# Values of product of resistivity and mean free path and maximum zone-centre phonon frequency without LO shift in a set of crystals that contain niobium

The table lists the product of resistivity and mean free path and maximum zone-centre phonon frequency without LO shift of 12 crystals that contain niobium, calculated with PBEsol in VASP 6.6.1. The mean atomic mass is taken from the formulas. It is not an output of the calculations.

| crystal | structure | resistivity × mean free path (×10⁻¹⁶ Ω m²) | max. phonon at Γ, no LO shift (cm⁻¹) | mean atomic mass (u) |
|---|---|---|---|---|
| NbGe3 | I4/mmm | 7.3 | 189.28 | 77.70 |
| Ta2Nb3 | R-3m | 5.4 | 191.89 | 128.12 |
| NbRu2Mo | P4mm | 7.9 | 214.28 | 97.75 |
| NbIr | Pmma | 6.8 | 220.40 | 142.56 |
| Nb3Cu | Cmmm | 8.0 | 231.64 | 85.57 |
| NbCo2Mo | P4mm | 6.6 | 244.23 | 76.68 |
| TaNbSi2 | Heusler | 7.6 | 271.11 | 82.51 |
| Nb2CN | P4/mmm | 5.8 | 556.33 | 52.96 |
| NbMoN2 | Pmm2 | 10.6 | 604.28 | 54.22 |
| TiNb2C3 | P-3m1 | 9.0 | 642.27 | 44.95 |
| ZrNbN2 | P-6m2 | 12.8 | 649.67 | 53.04 |
| NbSiC2 | R3m | 13.7 | 700.00 | 36.25 |

Ta2Nb3 sits at the bottom of the product of resistivity and mean free path range with 5.4 ×10⁻¹⁶ Ω m², and NbSiC2 at the top with 13.7 ×10⁻¹⁶ Ω m². The product of resistivity and mean free path is usually larger where the maximum zone-centre phonon frequency without LO shift is higher. Exceptions exist. One is Nb2CN, whose maximum zone-centre phonon frequency without LO shift of 556.33 cm⁻¹ is higher than the 214.28 cm⁻¹ of NbRu2Mo, while its product of resistivity and mean free path of 5.8 ×10⁻¹⁶ Ω m² is smaller than the 7.9 ×10⁻¹⁶ Ω m² of NbRu2Mo. TiNb2C3 and ZrNbN2 nearly match in maximum zone-centre phonon frequency without LO shift (642.27 cm⁻¹, 649.67 cm⁻¹) but not in product of resistivity and mean free path (9.0 ×10⁻¹⁶ Ω m², 12.8 ×10⁻¹⁶ Ω m²).